Effective electron mass, effective hole mass, mean nearest-neighbour distance and formation energy: results for crystals that contain nitrogen

This table covers 9 crystals that contain nitrogen. Listed are effective electron mass, effective hole mass, mean nearest-neighbour distance and formation energy, calculated at the PBEsol level with VASP.

```
crystal           electron mass (mₑ)  hole mass (mₑ)  mean nearest-neighbour distance (Å)  formation energy (eV/atom)
ScGa5N6 (R3)                   0.211            0.54                                 1.96                     -0.7824
YZrNO2 (Pmma)                  0.423            0.49                                 2.09                     -2.5543
Sc2GaN3 (C2/m)                 0.312            0.41                                 2.17                     -1.4136
YGaN2 (R3m)                    0.155            2.21                                 2.03                     -0.8949
Sc2AlGa3PN5 (P3)               0.442            0.58                                 1.99                     -1.0422
YSc2InN4 (Cccm)                0.269            0.35                                 2.26                     -1.4230
YScGaN3 (P3m1)                 0.347            0.61                                 2.24                     -1.3048
YGa3N4 (Amm2)                  0.145            1.32                                 1.98                     -0.6997
SrCa2N2 (P-3m1)                0.260            1.42                                 2.46                     -0.7717
```

- At the top of the formation energy range is YGa3N4 with -0.6997 eV/atom. At the bottom is YZrNO2 with -2.5543 eV/atom.
- Formation energy and effective hole mass tend to rise together: where formation energy is higher, effective hole mass is usually larger.
- ScGa5N6 and YScGaN3 do not fit this pattern. Formation energy is higher for ScGa5N6 (-0.7824 eV/atom against -1.3048 eV/atom), while its effective hole mass is smaller (0.54 mₑ against 0.61 mₑ).
- Mean formation energy is -1.0229 eV/atom for the 6 crystals that contain gallium and -1.5830 eV/atom for the rest.